### Computed density and elastic constant C33 across crystals that contain beryllium

For 9 crystals that contain beryllium we calculated the density and elastic constant C33 with PET-MAD-S 1.6 in UPET, and the results are in the table below.

| crystal | structure | density (g/cm³) | C33 (GPa) |
|---|---|---|---|
| CaBe2N2 | P-3m1 | 3.14 | 433.14 |
| Zn2BeS3 | P3m1 | 3.66 | 166.96 |
| MgZn2BeS4 | R3m | 3.19 | 148.74 |
| LiBe2GePb | P4/nmm | 6.03 | 126.24 |
| BeSnP2 | I-42d | 3.95 | 118.71 |
| BeHgS2 | P-4m2 | 5.83 | 118.05 |
| Be2SiSnAs4 | I-4 | 4.69 | 117.73 |
| ZnBe3Hg2Te6 | P3m1 | 6.29 | 109.42 |
| Be2SiSnSb4 | I-4 | 5.16 | 90.38 |

In terms of elastic constant C33, Be2SiSnSb4 sits at the low end with 90.38 GPa and CaBe2N2 at the high end with 433.14 GPa. On the whole, the density and the elastic constant C33 move in opposite directions: a higher density tends to come with a lower elastic constant C33. The trend breaks for LiBe2GePb and Be2SiSnAs4. LiBe2GePb has a density of 6.03 g/cm³ and Be2SiSnAs4 one of 4.69 g/cm³, yet the elastic constant C33 is 126.24 GPa for LiBe2GePb and 117.73 GPa for Be2SiSnAs4, so higher for LiBe2GePb. With a density of 3.14 g/cm³ for CaBe2N2 and 3.19 g/cm³ for MgZn2BeS4, the two are almost equal there, yet the elastic constant C33 is 433.14 GPa against 148.74 GPa.